**The lattice parameter a and band gap of crystals of space group I-42d that contain nitrogen**

Calculated values of the lattice parameter a and band gap are given below for 8 crystals of space group I-42d that contain nitrogen. They were obtained with LDA, using Quantum ESPRESSO. It should be borne in mind that the mean atomic mass is determined by the chemical formula alone and was not calculated.

| crystal | mean atomic mass (u) | a (Å) | band gap (eV) |
|---|---|---|---|
| TiAlN2 | 25.7 | 4.480 | 0.000 |
| InAlN2 | 42.5 | 4.657 | 1.487 |
| CuPN2 | 30.6 | 4.367 | 1.851 |
| CaTiN2 | 29.0 | 5.332 | 2.569 |
| CaGeN2 | 35.2 | 5.377 | 2.971 |
| GaAlN2 | 31.2 | 4.400 | 3.078 |
| LiPN2 | 16.5 | 4.470 | 3.559 |
| NaPN2 | 20.5 | 4.922 | 4.629 |

No clear relation between the mean atomic mass and the lattice parameter a can be discerned in this table. At one end of the range lies CaGeN2, with a lattice parameter a of 5.377 Å, and at the other end lies CuPN2, with a lattice parameter a of 4.367 Å. The mean lattice parameter a is 4.512 Å among the 3 crystals that contain aluminium and 4.894 Å among the remaining ones.